Calculations with PBEsol in the unnamed code were carried out for 14 phosphorus-doped crystals. The resulting substitution energy and maximum gap near the Fermi level are summarized in the table.

| crystal | crystal structure | defect | substitution energy (eV) | max. gap near the Fermi level (eV) |
|---|---|---|---|---|
| Nb2FePtSn2 | I-42d | P-doped, cell of 24 atoms | 0.13 | 0.558 |
| MgGeAs2 | I-42d | P-doped, cell of 32 atoms | 1.14 | 0.546 |
| Ca3SiO | Imma | P-doped, cell of 30 atoms | 6.08 | 0.205 |
| Ag3SeNO3 | R3c | P-doped, cell of 32 atoms | -5.03 | 0.684 |
| SiGe4 | I-4m2 | P-doped, cell of 30 atoms | 0.51 | 0.206 |
| TaCu3Te4 | P-43m | P-doped, cell of 32 atoms | 0.78 | 0.937 |
| MgZn7O8 | P3m1 | P-doped, cell of 48 atoms | 4.71 | 0.224 |
| SrCa4O5 | C2/m | P-doped, cell of 30 atoms | 7.14 | 1.999 |
| Zn5HgSeS5 | P3m1 | P-doped, cell of 48 atoms | 2.22 | 0.956 |
| Mg2Zn3Te5 | R3m | P-doped, cell of 40 atoms | 1.64 | 1.403 |
| ZnGa2O4 | spinel | P-doped, cell of 28 atoms | 6.28 | 0.640 |
| NaCrS2 | R-3m | P-doped, cell of 28 atoms | 2.01 | 0.543 |
| AlAgTe2 | I-42d | P-doped, cell of 32 atoms | 0.88 | 1.132 |
| AgBC4N4 | P-43m | P-doped, cell of 40 atoms | 1.67 | 3.506 |

For the crystals considered here, maximum gap near the Fermi level and substitution energy vary largely independently of each other. All defects considered are neutral. Their energies are given for atoms exchanged with the pure elements.